Calculated values, SevenNet-l3i5 in SevenNet: formation energy, Young's modulus and elastic constant C12 for 11 crystals that contain titanium, one row per crystal.

```
crystal             formation energy (eV/atom)  Young's modulus (GPa)  C12 (GPa)
TiWCN (R3m)                              −0.67                 241.34      280.5
TiPt3 (Cu3Au type)                       −0.87                 196.82      196.0
TiTaN2 (P3m1)                            −1.14                 101.43      180.1
Hf2TiCN2 (P3m1)                          −1.53                 332.63      164.9
Ti3V3Si2C4 (P3m1)                        −0.75                 238.81      137.6
Ti4AlW2Sn (R-3m)                         −0.20                  34.54      136.4
Sr2ZrTiO6 (P4/mmm)                       −3.15                 229.29      117.4
TiSiC2 (P6_3mc)                          −0.13                 151.42      108.4
TiSiO4 (P6_3mc)                          −2.91                  67.56       92.5
HfTi2Pb3O9 (P4mm)                        −2.39                  66.71       85.8
Ti2Ga2GeSn (P4mm)                        −0.40                  77.04       59.4
```

TiSiC2 has the highest formation energy in the table (−0.13 eV/atom), and Sr2ZrTiO6 has the lowest formation energy (−3.15 eV/atom). I find no clear relation between the Young's modulus and the formation energy in this table.